r2SCANh calculations in the unnamed code gave the electron affinity, ionisation energy and band gap listed here for 8 films that contain oxygen. The geometries used here were relaxed with PBEsol beforehand.

```json
[
  {"crystal": "Cs2CuAuO2(010)", "crystal structure": "C2/m", "film": "5.8 Å", "electron affinity (eV)": 0.60, "ionisation energy (eV)": 2.391, "band gap (eV)": 1.8},
  {"crystal": "La3YO6(11-20)", "crystal structure": "P3m1", "film": "5.8 Å", "electron affinity (eV)": 0.77, "ionisation energy (eV)": 4.338, "band gap (eV)": 3.6},
  {"crystal": "InCuO2(11-20)", "crystal structure": "R-3m", "film": "6.6 Å", "electron affinity (eV)": 3.82, "ionisation energy (eV)": 5.090, "band gap (eV)": 1.3},
  {"crystal": "Mg3ZnO4(110)", "crystal structure": "P4/mmm", "film": "10.6 Å", "electron affinity (eV)": 1.57, "ionisation energy (eV)": 5.494, "band gap (eV)": 3.9},
  {"crystal": "HfCdO3(11-20)", "crystal structure": "R3c", "film": "5.5 Å", "electron affinity (eV)": 3.29, "ionisation energy (eV)": 6.670, "band gap (eV)": 3.4},
  {"crystal": "GaInO3(001)", "crystal structure": "C2/m", "film": "17.7 Å", "electron affinity (eV)": 5.44, "ionisation energy (eV)": 7.320, "band gap (eV)": 1.9},
  {"crystal": "VTlO3(010)", "crystal structure": "Pbcm", "film": "5.5 Å", "electron affinity (eV)": 3.72, "ionisation energy (eV)": 7.970, "band gap (eV)": 4.3},
  {"crystal": "HfSiO4(010)", "crystal structure": "Cmmm", "film": "6.5 Å", "electron affinity (eV)": 4.72, "ionisation energy (eV)": 8.255, "band gap (eV)": 3.5}
]
```

At 8.255 eV, the ionisation energy of HfSiO4(010) is the highest in the table. At 2.391 eV, that of Cs2CuAuO2(010) is the lowest. On the whole, the electron affinity is larger where the ionisation energy is higher. HfCdO3(11-20) goes against this: its ionisation energy is higher than that of InCuO2(11-20) (6.670 eV against 5.090 eV), yet its electron affinity is smaller (3.29 eV against 3.82 eV).